The table lists band gap, density, mean nearest-neighbour distance and effective electron mass for 16 crystals that contain phosphorus. All values were calculated with PBE+D3 in SIESTA 5.4.2.

```
crystal          structure  band gap (eV)  density (g/cm³)  mean nearest-neighbour distance (Å)  electron mass (mₑ)
AlP3O9                  Cc           5.67              2.9                                1.562               0.798
ZnPO3                   R3           1.76              3.5                                1.675               1.347
Ga3In2P5                C2           1.19              4.3                                2.426               0.082
B2PN                  Amm2           0.37              2.6                                1.574               0.601
Ga2In3AsP4             R3m           0.41              4.6                                2.472               0.045
CdPO3                   R3           1.28              4.0                                1.716               1.406
MgZnPI                P3m1           0.96              3.6                                2.469               0.207
LiZnP         half-Heusler           1.33              3.7                                2.461               0.281
In3BP4               P-43m           0.52              4.5                                2.256               0.271
LiMgP         half-Heusler           1.62              1.9                                2.591               0.317
Na6AsPS8               P-4           1.43              2.4                                2.421               0.588
ZnCdP2O6                R3           1.39              3.9                                1.700               1.099
Ag3PO3                 R3c           1.31              6.9                                1.941               0.520
BeGeAsP         I2_12_12_1           0.75              4.1                                2.241               0.330
ZnBeGe2As2P2            C2           0.66              4.4                                2.272               0.206
LiCdP         half-Heusler           0.79              4.5                                2.618               0.080
```

The effective electron mass and the mean nearest-neighbour distance tend to move in opposite directions in this table. Compare LiMgP with Ga3In2P5. The effective electron mass of LiMgP is larger: 0.317 mₑ against 0.082 mₑ. The mean nearest-neighbour distance of LiMgP is larger: 2.591 Å against 2.426 Å.